Table of band gap and volume per atom for crystals that contain nitrogen

The table lists the band gap and volume per atom of 14 crystals that contain nitrogen, as calculated with PBEsol+D3 in GPAW 26.7.0. Mean atomic masses are taken from the chemical formula and are not results of the calculations.

| crystal | mean atomic mass (u) | band gap (eV) | volume per atom (Å³) |
|---|---|---|---|
| LaInN2 (P4/mmm) | 70 | 0.00 | 15.465 |
| GaBN2 (P-4m2) | 27 | 2.91 | 8.498 |
| Ga4AsN3 (P-43m) | 49 | 0.00 | 14.032 |
| InN (rock salt) | 64 | 0.15 | 12.310 |
| Ga4PN3 (P-43m) | 44 | 0.00 | 13.613 |
| AlBAsN (P-6m2) | 32 | 0.57 | 15.953 |
| Ga4SbN3 (P-43m) | 55 | 0.00 | 15.084 |
| AlGa2N3 (Cm) | 35 | 2.48 | 11.273 |
| AlGaIn2N4 (Pm) | 48 | 0.77 | 12.969 |
| AlN (zinc blende) | 20 | 3.18 | 10.445 |
| Si2N2O (Cmc2_1) | 20 | 5.04 | 11.921 |
| GaB3N4 (P-43m) | 20 | 3.59 | 7.204 |
| ZnGeN2 (R-3m) | 42 | 0.80 | 9.334 |
| Al5GaN6 (P3m1) | 24 | 3.39 | 10.651 |

Averaged over the 3 crystals that contain indium, the band gap is 0.31 eV. Over the other crystals it is 2.00 eV. The mean atomic mass mostly decreases as the band gap increases. An exception is InN: its band gap is larger than that of Ga4PN3 (0.15 eV against 0.00 eV), yet its mean atomic mass is higher (64 u against 44 u). The tendency is likewise not followed by ZnGeN2 when compared with AlBAsN. With 0.80 eV against 0.57 eV, the band gap of ZnGeN2 is larger, while its mean atomic mass of 42 u is higher than the mean atomic mass of 32 u found for AlBAsN.